**A comparison of density of states near the Fermi level, maximum shift of a host atom and outward shift of the neighbours among point defects in crystals that contain germanium**

The table below lists the density of states near the Fermi level, maximum shift of a host atom and outward shift of the neighbours of 11 point defects in crystals that contain germanium, calculated with GFN1-xTB in tblite.

```
crystal,crystal structure,defect,DOS within 0.4 eV of the Fermi level (states/eV per atom),max. shift of a host atom (Å),mean outward shift of neighbours (Å)
Ge9Sn,R3m,"Sn-on-Ge antisite (site 3 of 9), cell of 30 atoms",0.08,0.15,0.1
Si6Ge5C,P3m1,"Ge-on-Si antisite (site 2 of 6), cell of 36 atoms",0.10,0.04,0.0
Ge4SnC3,P3m1,"Ge vacancy (site 4 of 4), cell of 31 atoms",0.12,0.34,0.3
Si4Ge3Sn,P3m1,"Ge-on-Si antisite (next to 1 Ge and 3 Sn), cell of 32 atoms",0.13,0.16,0.1
Si3Ge3SnC,Pmm2,"Ge-on-Sn antisite, cell of 32 atoms",0.13,0.16,-0.1
Si4Ge2SnC3,P3m1,"Si-on-C antisite (next to 3 Si and 1 Sn), cell of 30 atoms",0.15,0.29,0.3
Si3Ge5C4,Pm,"C vacancy (site 4 of 4), cell of 23 atoms",0.19,1.22,-0.2
Si3Ge4Sn,P3m1,"Ge vacancy (site 4 of 4), cell of 31 atoms",0.23,0.25,-0.1
Si2Ge7Sn,R3m,"Sn vacancy, cell of 39 atoms",0.25,0.53,-0.4
Ge7Sn,P-43m,"Ge vacancy (next to 4 Ge), cell of 31 atoms",0.30,0.15,-0.1
Si4Ge5Sn,R3m,"Ge vacancy (site 2 of 5), cell of 29 atoms",0.31,2.30,-0.6
```

On the whole, the higher the density of states near the Fermi level, the smaller the outward shift of the neighbours. The rule does not hold for every pair. Although the Si-on-C antisite in Si4Ge2SnC3 has the higher density of states near the Fermi level (0.15 states/eV per atom, compared with 0.10 states/eV per atom for the Ge-on-Si antisite in Si6Ge5C), its outward shift of the neighbours of 0.3 Å is larger than the 0.0 Å of the Ge-on-Si antisite in Si6Ge5C. Of all the crystals in the table, the Ge vacancy in Si4Ge5Sn has the highest density of states near the Fermi level (0.31 states/eV per atom) and the Sn-on-Ge antisite in Ge9Sn has the lowest density of states near the Fermi level (0.08 states/eV per atom).